Computed band gaps of crystals that contain lanthanum

We calculated band gaps for 10 crystals that contain lanthanum. The runs used PBEsol in SIESTA 5.4.2. Results are in the table. The input structures had already been relaxed using r2SCAN. Mean atomic mass is included for reference. It is derived from the formula alone. Expect the PBEsol band gaps to be smaller than measured gaps, as is usual for this method. The calculations say nothing about whether all these crystals can be made. Some exist only on paper.

```
crystal	structure	band gap (eV)	mean atomic mass (u)
NaLaTi2O6	P4/mmm	1.91	35.36
La2TiS2N2	P-6m2	0.25	59.69
LaLuSc2O6	I-42m	3.37	49.98
La2Ga8Co	P4/mmm	0.00	81.32
KLaHf2O6	P4/mmm	3.35	63.10
LaAuO2	P6_3/mmc	2.60	91.97
NaLaZr2O6	P4/mmm	3.02	44.03
LaTi2AlO6	Pmn2_1	0.00	35.76
NaLaHf2O6	P4/mmm	3.50	61.49
CsLaSb2O7	P4/mmm	0.00	57.03
```

The band gap increases step by step down the group: NaLaTi2O6 1.91 eV, NaLaZr2O6 3.02 eV, NaLaHf2O6 3.50 eV. There is no clear trend between the mean atomic mass and the band gap here. For crystals that contain titanium (3 of them), the average band gap is 0.72 eV. For the others it is 2.26 eV. Compare NaLaTi2O6 and LaTi2AlO6. Mean atomic mass: 35.36 u and 35.76 u, almost equal. Band gap: 1.91 eV and 0.00 eV, clearly apart.